**Crystals of space group Amm2 and their effective electron mass and minimum direct gap**

Below you will find 12 crystals of space group Amm2. Their effective electron mass and minimum direct gap were computed with PBEsol in VASP 6.6.1.

| crystal | electron mass (mₑ) | minimum direct gap (eV) |
|---|---|---|
| KScZr2O6 | 1.47 | 3.753 |
| LiLaTi2O6 | 1.05 | 2.658 |
| Li4PC2N3 | 0.71 | 2.104 |
| VTlF8 | 0.50 | 2.042 |
| ScGaB2N4 | 0.58 | 1.936 |
| Mg3CdSeS3 | 0.20 | 1.907 |
| Sc3Al2GaN6 | 0.62 | 1.734 |
| Sc5GaN6 | 0.47 | 1.506 |
| SnPN3 | 0.51 | 1.470 |
| GePN3 | 0.44 | 1.059 |
| Y2AlIn3N6 | 0.12 | 0.777 |
| CdPb3Te3Se | 0.21 | 0.487 |

Among these crystals, KScZr2O6 has the largest effective electron mass (1.47 mₑ) and Y2AlIn3N6 the smallest (0.12 mₑ). On the whole, a larger effective electron mass goes with a larger minimum direct gap in this table. Expect some exceptions. An example that breaks the pattern: Sc3Al2GaN6 (effective electron mass 0.62 mₑ, minimum direct gap 1.734 eV) and VTlF8 (effective electron mass 0.50 mₑ, minimum direct gap 2.042 eV). Although the effective electron mass of Sc3Al2GaN6 is larger, its minimum direct gap is smaller.